Volume per atom, density and formation energy of crystals that contain cobalt

The 10 crystals that contain cobalt in this table are compared by volume per atom, density and formation energy. The calculations used PBEsol and were run in GPAW.

| crystal | structure | volume per atom (Å³) | density (g/cm³) | formation energy (eV/atom) |
|---|---|---|---|---|
| Ta2NbCo9 | P4/mmm | 11.61 | 11.739 | −0.2535 |
| Fe5Co3Pt2 | P4/mmm | 12.08 | 11.631 | −0.0760 |
| CoAg | R-3m | 13.77 | 10.058 | 0.4454 |
| Co2Cu | P-3m1 | 10.80 | 9.295 | 0.0761 |
| ZrHfCo2Ni2Si4 | C2/m | 13.26 | 7.732 | −0.8359 |
| Al2CoRu | P4/mmm | 12.36 | 7.184 | −0.6043 |
| CoNiMoSi3 | R3m | 13.41 | 6.146 | −0.3446 |
| Al4CoRh | P4/mmm | 15.67 | 4.763 | −0.5406 |
| Al3Co | P4/mmm | 13.94 | 4.166 | −0.2739 |
| CaCoF4 | Cmmm | 13.49 | 3.592 | −2.7141 |

Crystals with a higher density tend to have a smaller volume per atom. Compare CoAg (density 10.058 g/cm³, volume per atom 13.77 Å³) with Al2CoRu (density 7.184 g/cm³, volume per atom 12.36 Å³). The density is higher for CoAg, but the volume per atom is larger, contrary to the tendency. Although the atoms of CoAg take up more room than those of Al2CoRu, CoAg is the denser of the two. Its atoms are heavier on average, at 83.40 u compared with 53.49 u. Since density is mean atomic mass over volume per atom, this difference in mass decides the result. The volume per atom is largest for Al4CoRh (15.67 Å³) and smallest for Co2Cu (10.80 Å³). The 3 crystals that contain aluminium have a mean volume per atom of 13.99 Å³. For the others the mean is 12.63 Å³.